## Computed minimum optical phonon frequency and formation energy: crystals of space group R3m

The table lists the minimum optical phonon frequency and formation energy of 12 crystals of space group R3m, as calculated with PBE in VASP.

```
crystal	min. optical phonon at Γ (cm⁻¹)	formation energy (eV/atom)
Al2In3Sb3As2	27.1	-0.16
Ga2In3Sb2As3	27.9	-0.18
Al2In3SbAs4	28.4	-0.25
In5As3P2	31.9	-0.23
In4AsP2N	35.1	-0.02
SnSb7	39.3	0.01
Ti4SeS7	43.6	-1.25
Cu3TeS3Cl	54.2	-0.23
BeHgS2	58.0	-0.43
GaInN2	102.9	-0.11
ZrSiC2	135.7	-0.01
RbTaO3	139.9	-2.58
```

In this table, minimum optical phonon frequency and formation energy do not appear to be related in any clear way.